### Exercise: band gap, density, mean nearest-neighbour distance and formation energy of crystals that contain gallium

We consider 12 crystals that contain gallium. For each of them, band gap, density, mean nearest-neighbour distance and formation energy were calculated with r2SCAN, using VASP.

| crystal | structure | band gap (eV) | density (g/cm³) | mean nearest-neighbour distance (Å) | formation energy (eV/atom) |
|---|---|---|---|---|---|
| Sc3GaN4 | P-6m2 | 1.7 | 4.2 | 2.1105 | -1.6187 |
| GaSnCl5 | Immm | 1.6 | 3.1 | 2.4091 | -1.0690 |
| YGaIn4N6 | Cm | 1.0 | 6.4 | 2.0788 | -0.4655 |
| Sc2AlGaAs4 | Amm2 | 0.9 | 3.9 | 2.5199 | -0.7413 |
| GaIn4BAs3P3 | Cm | 0.6 | 5.1 | 2.3341 | -0.2584 |
| AlGaIn3Sb5 | Pm | 0.3 | 5.3 | 2.7252 | -0.2232 |
| ThGa12 | Fm-3m | 0.0 | 6.2 | 2.4593 | 0.0263 |
| GaIn4BSb6 | Cm | 0.0 | 5.7 | 2.6346 | -0.0248 |
| Na3Ga2Tl3N6 | P-6 | 0.0 | 6.9 | 2.0583 | 0.3758 |
| Al2Ga5Ge | P3m1 | 0.0 | 4.5 | 2.5345 | 0.1690 |
| Sc3GaSi | Pm-3m | 0.0 | 3.2 | 2.6841 | -0.2221 |
| ScGa3C3 | P-6m2 | 0.0 | 4.9 | 2.0225 | 0.5491 |

The band gap and the formation energy are roughly opposed here. A larger band gap generally comes with a lower formation energy. An exception to the trend: YGaIn4N6 has a larger band gap than Sc2AlGaAs4 (1.0 eV against 0.9 eV), but a higher formation energy (-0.4655 eV/atom against -0.7413 eV/atom). The highest formation energy in the table belongs to ScGa3C3, at 0.5491 eV/atom. The lowest belongs to Sc3GaN4, at -1.6187 eV/atom.